## A comparison of density of states near the Fermi level and work function across films with (010) faces

The following table lists 7 films with (010) faces together with their density of states near the Fermi level and work function, values that were obtained from PBEsol calculations carried out in SIESTA 5.4.2. The crystal structures used in these calculations had previously been relaxed with PBE.

```
crystal        crystal structure    film  DOS within 0.2 eV of the Fermi level (states/eV per atom)  work function (eV)
Pt4SiGe(010)                C2/m   6.0 Å                                                        0.3               4.936
Ta2NbCN2(010)               Amm2  18.5 Å                                                        0.4               4.327
WMoSi4(010)                 Cmmm   7.9 Å                                                        0.5               4.400
Pt2SiGe(010)              P2_1/m   3.7 Å                                                        0.6               4.912
TiTaAl4(010)                Amm2   3.9 Å                                                        0.7               3.936
NbW(010)                    Cmme   4.6 Å                                                        1.2               4.312
VNi2(010)                   Immm   3.6 Å                                                        1.5               4.241
```

Within this set, Pt4SiGe(010) has the largest work function, at 4.936 eV, whereas TiTaAl4(010) has the smallest work function, at 3.936 eV. The density of states near the Fermi level and the work function tend to run in opposite directions here: a higher density of states near the Fermi level usually goes together with a smaller work function. The comparison between Pt2SiGe(010) and Ta2NbCN2(010) does not fit this picture. The density of states near the Fermi level of Pt2SiGe(010) is 0.6 states/eV per atom, higher than the 0.4 states/eV per atom of Ta2NbCN2(010), but the work function of Pt2SiGe(010) is larger, at 4.912 eV compared with 4.327 eV. The 3 crystals that contain silicon have a mean work function of 4.749 eV, while the remaining ones have a mean of 4.204 eV.